Results for crystals of space group I4/mmm: shear modulus and elastic constant C33

Entries: 13 crystals of space group I4/mmm. Columns: shear modulus and elastic constant C33, as calculated with PBE in the unnamed code.

```
crystal        shear modulus (GPa)  C33 (GPa)
Sc4AlN5                      155.3      380.1
Sc2AlN3                      155.1      369.3
Sc3Ga2N5                     132.7      353.8
NbGe2                        114.2      301.5
YAlIn2N4                     105.9      339.7
TaNbAl2Pb4O12                 99.2      261.8
Sr4Hf3O10                     82.6      265.3
Y2ScBN4                       80.9      425.6
Ba3Sn2O7                      61.7      195.2
Co2Au                         58.6      197.7
YScGe                         47.8      173.9
Na4LiF5                       30.9       93.8
Na4LiH5                       21.0       46.7
```

The elastic constant C33 is highest for Y2ScBN4 and lowest for Na4LiH5, at 425.6 GPa and 46.7 GPa. Where the elastic constant C33 is higher, the shear modulus is higher in most cases.

Not every pair follows this. For Y2ScBN4 the elastic constant C33 is 425.6 GPa, for NbGe2 it is 301.5 GPa, yet the shear modulus of Y2ScBN4, at 80.9 GPa, is lower than the 114.2 GPa of NbGe2. Mean elastic constant C33: 373.7 GPa for the 5 crystals that contain nitrogen, 192.0 GPa for the rest.